### Calculated defect formation energy and maximum shift of a host atom of point defects in crystals that contain zinc

For 9 point defects in crystals that contain zinc, the table gives the defect formation energy and maximum shift of a host atom as calculated with PET-OMat-S in UPET 0.3.1.

| crystal | crystal structure | defect | defect formation energy (eV) | max. shift of a host atom (Å) |
|---|---|---|---|---|
| ZnPdRuPb | P4mm | Pd-on-Zn antisite, cell of 32 atoms | 0.6 | 0.18 |
| InGaZnO4 | R3m | In-on-Ga antisite, cell of 28 atoms | 1.2 | 0.15 |
| MgZn3HgS5 | R3m | Hg-on-Zn antisite (site 3 of 3), cell of 30 atoms | 1.4 | 0.21 |
| Zn2GeSnO6 | R3 | Sn-on-Zn antisite (site 2 of 2), cell of 40 atoms | 2.0 | 0.24 |
| ZnSe | zinc blende | Se interstitial, cell of 33 atoms | 2.3 | 1.21 |
| Zn5Be2Se3S4 | R3m | Zn interstitial, cell of 57 atoms | 3.1 | 0.18 |
| MgZn2CdS4 | Amm2 | Cd vacancy, cell of 31 atoms | 3.8 | 0.12 |
| MgZn2O3 | P3m1 | Zn vacancy (site 2 of 2), +0.75% biaxial strain in the (0001) plane, cell of 23 atoms | 5.5 | 0.21 |
| MgZnCdO3 | Cm | Mg vacancy, +1% biaxial strain in the (11-20) plane, cell of 23 atoms | 7.1 | 0.17 |

The maximum shift of a host atom does not follow the defect formation energy in any recognisable way within this table. The largest maximum shift of a host atom in the table belongs to the Se interstitial in ZnSe, the smallest maximum shift of a host atom to the Cd vacancy in MgZn2CdS4. The defects carry no charge, and atoms removed or added are exchanged with the pure elements.